We calculate the Fermi velocity and volume per atom of 10 crystals of the CsCl type with PBEsol, using VASP, and collect the results below.

| crystal | mean Fermi velocity (×10⁵ m/s) | volume per atom (Å³) |
|---|---|---|
| MnPb | 3.607 | 20.66 |
| AuMo | 3.477 | 16.25 |
| CdO | 1.541 | 12.08 |
| CoRu | 3.143 | 11.99 |
| TiW | 4.607 | 15.48 |
| SrIn | 7.498 | 32.15 |
| GaIn | 14.347 | 21.96 |
| GaSb | 12.667 | 22.19 |
| YNb | 3.670 | 22.32 |
| InSe | 8.019 | 22.55 |

SrIn has the largest volume per atom in the table, at 32.15 Å³, and CoRu the smallest, at 11.99 Å³. Crystals with a larger volume per atom mostly have a higher Fermi velocity as well. Compare SrIn and GaIn. The volume per atom of SrIn is larger, 32.15 Å³ against 21.96 Å³, yet its Fermi velocity of 7.498 ×10⁵ m/s is lower than the 14.347 ×10⁵ m/s of GaIn.